This table covers 11 crystals of two elements. Its columns give the density and mean nearest-neighbour distance, computed with MACE-MPA-0 using MACE. The mean atomic mass is the exception among the columns. It follows from the formula alone.

```
crystal  structure  density (g/cm³)  mean atomic mass (u)  mean nearest-neighbour distance (Å)
Mg3Sb2       P-3m1             3.90                 63.29                                 2.91
LaGa2         Imma             6.62                 92.79                                 2.85
Zn2Al3        C2/m             4.36                 42.34                                 2.78
TaW           Cmme            17.69                182.39                                 2.76
AlW         P4/mmm            11.38                105.41                                 2.72
HfS2      fluorite             6.65                 80.87                                 2.70
Nb3Ge        Pm-3n             8.54                 87.84                                 2.65
InS         I4/mmm             4.16                 73.44                                 2.65
Al2Cu       I4/mmm             4.46                 39.17                                 2.63
Al3Ni        P-6m2             4.02                 34.91                                 2.55
Mn3O4     I4_1/amd             4.53                 32.69                                 1.99
```

In the table, TaW has the highest density. That value is 17.69 g/cm³. At the other end sits Mg3Sb2, with 3.90 g/cm³. Now compare the mean atomic mass with the density. Crystals whose mean atomic mass is higher mostly have a higher density too. This is a tendency, not a strict rule.

Compare Mg3Sb2 with Mn3O4. The mean atomic mass is 63.29 u for Mg3Sb2 and 32.69 u for Mn3O4. The density is 3.90 g/cm³ for Mg3Sb2 and 4.53 g/cm³ for Mn3O4. So here the trend breaks, since the density of Mg3Sb2 is lower. Mg3Sb2 has the heavier atoms, yet it is less dense than Mn3O4. The reason is that its atoms take up more room. Its volume per atom is 27.0 Å³, against 12.0 Å³ for Mn3O4. Density is mean atomic mass over volume per atom. So the extra volume outweighs the extra mass. Likewise for InS compared with Al2Cu. The higher mean atomic mass belongs to InS, with 73.44 u against 39.17 u. Its density should then follow the tendency. Instead it is lower, with 4.16 g/cm³ against 4.46 g/cm³ for Al2Cu. Compare InS with Al2Cu. The atoms of InS weigh more on average. But they have more room each: 29.3 Å³ versus 14.6 Å³. Since density is mass per atom over volume per atom, that volume wins out. So InS ends up less dense.